## Computed volume per atom and density of crystals of space group P4/mmm

I ran PBE calculations in VASP 6.6.1 for 17 crystals of space group P4/mmm, and the table gives their volume per atom and density. Unlike the other columns, the mean atomic mass follows from the formula alone and needs no calculation.

| crystal | volume per atom (Å³) | mean atomic mass (u) | density (g/cm³) |
|---|---|---|---|
| SiF | 13.92 | 24 | 2.8 |
| Al6N | 23.99 | 25 | 1.7 |
| Mg5CdO6 | 10.47 | 27 | 4.4 |
| LiZrN | 13.72 | 37 | 4.5 |
| Si3Ge | 16.11 | 39 | 4.0 |
| Ca3Ti | 33.49 | 42 | 2.1 |
| Ta2H5 | 8.13 | 52 | 10.7 |
| Ru3B2 | 13.31 | 65 | 8.1 |
| EuSiF | 26.65 | 66 | 4.1 |
| Al5Ni3Pt2 | 13.18 | 70 | 8.8 |
| B3Bi2Br | 25.99 | 88 | 5.6 |
| La3Y2F | 30.12 | 102 | 5.6 |
| AgRh4 | 19.48 | 104 | 8.9 |
| In3Mo3Te | 24.54 | 109 | 7.3 |
| ScTa | 20.27 | 113 | 9.3 |
| La2Hf2O | 22.22 | 130 | 9.7 |
| Tl2F | 43.92 | 143 | 5.4 |

Of the crystals in the table, Ta2H5 has the highest density, at 10.7 g/cm³, and Al6N has the lowest density, at 1.7 g/cm³. The density and the mean atomic mass tend to move together in this set: crystals with a higher density usually have a higher mean atomic mass. Ta2H5 does not follow this: its density is higher than that of Tl2F (10.7 g/cm³ against 5.4 g/cm³), yet its mean atomic mass is lower (52 u against 143 u). The volume per atom of Tl2F is 43.92 Å³, while that of Ta2H5 is 8.13 Å³. This difference is why Tl2F is less dense despite its heavier atoms. Averaged over the 3 crystals that contain silicon, the density is 3.6 g/cm³. For the rest it is 6.6 g/cm³.